## Crystals that contain hafnium: elastic constant C33 and Young's modulus

Calculated with PET-OMat-S in UPET 0.3.1, the elastic constant C33 and Young's modulus of 18 crystals that contain hafnium are collected in the table below.

| crystal | C33 (GPa) | Young's modulus (GPa) |
|---|---|---|
| HfTaC2 (P-6m2) | 546 | 205 |
| Hf2CN (P4/mmm) | 535 | 426 |
| Zr2HfCN2 (I4/mmm) | 481 | 373 |
| ZrHf2MoN4 (P3m1) | 481 | 309 |
| Hf2SiGeO8 (I-4m2) | 444 | 248 |
| Hf5NbCN5 (P3m1) | 405 | 366 |
| Zr2Hf3CN4 (R3m) | 398 | 361 |
| HfNbMo2C2 (P3m1) | 365 | 235 |
| CsYHf2O6 (P4/mmm) | 356 | 214 |
| HfTaCrN3 (P3m1) | 343 | 314 |
| Ba2HfMnO6 (P4/mmm) | 277 | 227 |
| Hf3TiMo8 (P-4m2) | 262 | 163 |
| CaHfPd10 (P6/mmm) | 243 | 138 |
| Hf3Ta2Si (P6_3/mmc) | 210 | 151 |
| HfSiS (P4/nmm) | 208 | 227 |
| CaHfCu10 (P6/mmm) | 199 | 122 |
| HfTaSi2 (R-3m) | 163 | 118 |
| LiHf2 (I4/mmm) | 29 | 70 |

- The table shows a tendency for a higher Young's modulus to go along with a higher elastic constant C33.
- Against the tendency, HfTaCrN3 has a higher Young's modulus than HfTaC2 (314 GPa against 205 GPa) and still an elastic constant C33 that is lower, 343 GPa against 546 GPa.
- Of the crystals in the table, 6 contain nitrogen. Their mean Young's modulus is 358 GPa, while the remaining ones average 176 GPa.
- The highest Young's modulus in the table belongs to Hf2CN (426 GPa), the lowest to LiHf2 (70 GPa).